### Calculated values of maximum atomic spin moment, substitution energy, change in volume per atom and distance to the site's neighbours, scandium-doped crystals

For 8 scandium-doped crystals, the maximum atomic spin moment, substitution energy, change in volume per atom and distance to the site's neighbours were calculated with PBEsol in VASP. The results are given below.

| crystal | crystal structure | defect | max. spin moment of an atom (μB) | substitution energy (eV) | change in volume (%) | mean distance to neighbours (Å) |
|---|---|---|---|---|---|---|
| CrO2 | P4_2/mnm | Sc-doped, cell of 24 atoms | 2.1 | -2.659 | 2.93 | 2.04 |
| ZrFe2 | I4_1/amd | Sc-doped, −1.5% biaxial strain in the (001) plane, cell of 24 atoms | 1.7 | -0.049 | -0.26 | 2.88 |
| ZrCoNiSi2 | I-4m2 | Sc-doped, cell of 25 atoms | 0.4 | 0.181 | 0.12 | 2.96 |
| Zr3Ge3N8 | R3 | Sc-doped, cell of 28 atoms | 0.3 | 1.341 | 1.33 | 2.10 |
| CaTiSiO5 | C2/c | Sc-doped, cell of 32 atoms | 0.2 | 0.743 | -1.44 | 2.28 |
| CaH2CClO3 | C2/m | Sc-doped, cell of 32 atoms | 0.1 | 0.856 | -3.59 | 2.28 |
| BaH2 | Pnma | Sc-doped, cell of 24 atoms | 0.1 | 0.894 | -8.19 | 2.34 |
| MgTiB2O6 | R-3 | Sc-doped, cell of 40 atoms | 0.1 | 1.287 | 1.91 | 2.09 |

Crystals with a higher substitution energy tend to have a smaller maximum atomic spin moment, though not without exception. Compare Sc-doped Zr3Ge3N8 and Sc-doped CaH2CClO3: the substitution energy is 1.341 eV for Sc-doped Zr3Ge3N8 and 0.856 eV for Sc-doped CaH2CClO3, so Sc-doped Zr3Ge3N8 has the higher substitution energy. Its maximum atomic spin moment is nevertheless larger, at 0.3 μB against 0.1 μB. Sc-doped Zr3Ge3N8 shows the highest substitution energy in the table (1.341 eV). The lowest substitution energy belongs to Sc-doped CrO2 (-2.659 eV). Defect energies are given for neutral defects, with atoms exchanged with the pure elements.